Electron affinity, minimum direct gap and surface energy of films with (001) faces

The table lists electron affinity, minimum direct gap and surface energy for 13 films with (001) faces, calculated with PBEsol in GPAW.

| crystal | crystal structure | film | electron affinity (eV) | minimum direct gap (eV) | surface energy (J/m²) |
|---|---|---|---|---|---|
| PbSe(001) | rock salt | 15.2 Å | 3.875 | 0.5 | 0.26 |
| Zn2Te3O8(001) | C2/c | 11.5 Å | 2.591 | 3.3 | 0.39 |
| ZrTiO4(001) | P2/c | 12.7 Å | 3.886 | 2.2 | 1.12 |
| YTaO4(001) | P2_1 | 15.9 Å | 0.997 | 2.8 | 1.85 |
| PtI2(001) | P2_1/c | 6.7 Å | 5.176 | 0.4 | 0.44 |
| SnO2(001) | P4_2/mnm | 6.4 Å | 6.053 | 0.9 | 1.85 |
| PbSO3(001) | Pnma | 6.8 Å | 2.730 | 3.4 | 0.22 |
| MgS(001) | rock salt | 10.4 Å | 2.682 | 3.3 | 0.49 |
| MgZnO2(001) | I4_1/amd | 4.3 Å | 3.360 | 2.7 | 0.86 |
| MgSiO3(001) | C2/m | 16.5 Å | 3.266 | 2.8 | 1.55 |
| PbF2(001) | Pnma | 11.5 Å | 2.090 | 4.5 | 0.20 |
| ZnP2(001) | P4_12_12 | 18.4 Å | 3.658 | 1.7 | 0.61 |
| ZrO2(001) | rutile | 6.5 Å | 2.499 | 4.1 | 1.51 |

The table shows minimum direct gap falling as electron affinity rises. Crystals with a larger electron affinity mostly have a smaller minimum direct gap. The tendency does not hold for PbSO3(001) and YTaO4(001). Despite a larger electron affinity (2.730 eV against 0.997 eV), PbSO3(001) has a larger minimum direct gap, 3.4 eV against 2.8 eV. The electron affinity of PbSe(001) and ZrTiO4(001) is almost equal, 3.875 eV and 3.886 eV. Their minimum direct gap differs clearly: 0.5 eV against 2.2 eV. Minimum direct gap ranges from 0.4 eV for PtI2(001) to 4.5 eV for PbF2(001).